# Calculated change in volume per atom and substitution energy of calcium-doped crystals

Here we look at 15 calcium-doped crystals. Their change in volume per atom and substitution energy, given in the table, come from calculations with PET-MAD-S 1.6 carried out in UPET.

```
crystal	crystal structure	defect	change in volume (%)	substitution energy (eV)
BaAlSi	P-6m2	Ca-doped, cell of 24 atoms	-2.072	0.363
SrGa2	P6/mmm	Ca-doped, cell of 24 atoms	-1.193	0.086
SrSi2	I4_1/amd	Ca-doped, cell of 30 atoms	-1.081	0.119
SrGe2	CdI2 type	Ca-doped, cell of 27 atoms	-1.043	0.148
K4BrCl3	R-3m	Ca-doped, +1% biaxial strain in the (0001) plane, cell of 32 atoms	-1.032	-0.227
LaBC	I4mm	Ca-doped, cell of 24 atoms	-0.788	1.467
BaSrBi6	P4/mmm	Ca-doped, cell of 32 atoms	-0.741	0.436
SrPt2Si	P6_222	Ca-doped, cell of 36 atoms	-0.522	-0.044
LaB6	Pm-3m	Ca-doped, cell of 28 atoms	-0.455	0.659
LaIn3	Cu3Au type	Ca-doped, cell of 32 atoms	-0.352	0.881
LaP	rock salt	Ca-doped, cell of 32 atoms	-0.333	1.327
LaPd2Sb2	P4/nmm	Ca-doped, cell of 30 atoms	-0.158	0.971
Y4ZrHfO10	Amm2	Ca-doped, cell of 32 atoms	0.139	3.505
Na3WN3	Cc	Ca-doped, cell of 28 atoms	2.078	-1.721
NaHF2	I4/mcm	Ca-doped, cell of 32 atoms	2.185	-0.896
```

No clear connection between the substitution energy and the change in volume per atom can be read from these values. The substitution energy ranges from -1.721 eV for Ca-doped Na3WN3 up to 3.505 eV for Ca-doped Y4ZrHfO10.